# Calculated formation energy and Poisson's ratio of crystals that contain silicon

For 9 crystals that contain silicon, the formation energy and Poisson's ratio listed here were calculated with MACE-MPA-0, using MACE.

```
crystal	structure	formation energy (eV/atom)	Poisson's ratio
CoNi3Si2Ge2	Pm	-0.410	0.30
Pd3PtRu2Si3	Amm2	-0.551	0.36
ZnTl2SiS4	C2/m	-0.423	0.29
LuTaSi2O8	I-4m2	-3.155	0.30
Cd4SiSnO8	F-43m	-1.608	0.37
Ga2In2SiO8	C2/m	-2.033	0.32
VW3Si8	Cmmm	-0.385	0.24
WSiGe	Ibam	-0.142	0.22
Ta10Si3Ge3	Fmm2	-0.471	0.28
```

Where the formation energy is higher, the Poisson's ratio is usually lower. For Pd3PtRu2Si3, the formation energy of −0.551 eV/atom exceeds the −3.155 eV/atom of LuTaSi2O8, yet its Poisson's ratio is higher, 0.36 against 0.30, contrary to the trend. Between LuTaSi2O8 and WSiGe lies the full spread in formation energy, from −3.155 eV/atom to −0.142 eV/atom.